Calculated values of mean nearest-neighbour distance, elastic constant C12 and elastic constant C13 are given for 10 crystals that contain gallium. All calculations were carried out in UPET 0.3.1 at the PET-OMAD-S level.

```
crystal             mean nearest-neighbour distance (Å)  C12 (GPa)  C13 (GPa)
GaIn2Se3 (P-3m1)                                 2.8360      37.78      36.82
BaLi2Ga2 (I4/mmm)                                2.7425       4.05      14.93
Ga3Bi2Sb (P3m1)                                  2.6913      30.10      25.08
Li2Ga5 (P4/mbm)                                  2.6834      39.63      29.21
AlGa2SbAs2 (P3m1)                                2.4822      35.92      29.16
GaSbP6 (R3m)                                     2.3135      41.46      34.59
GaIn3As2N2 (P-4m2)                               2.2709      55.25      72.03
GaIn2N3 (P3m1)                                   2.0474      97.77      85.11
GaInO3 (R3c)                                     1.9791     148.54     102.13
Ga5BP2N4 (P3m1)                                  1.9231     100.25      73.10
```

The largest mean nearest-neighbour distance in the table is found for GaIn2Se3 (2.8360 Å), the smallest for Ga5BP2N4 (1.9231 Å). The mean nearest-neighbour distance and the elastic constant C12 largely run in opposite directions: the higher the elastic constant C12, the smaller the mean nearest-neighbour distance in most cases. One deviation is found for GaIn2Se3 and Ga3Bi2Sb. The elastic constant C12 is 37.78 GPa for GaIn2Se3 and 30.10 GPa for Ga3Bi2Sb, while the mean nearest-neighbour distance is 2.8360 Å and 2.6913 Å, so the mean nearest-neighbour distance of GaIn2Se3 is larger despite its higher elastic constant C12. The ability to make all of these crystals is not demonstrated by the calculations. Some exist only on paper.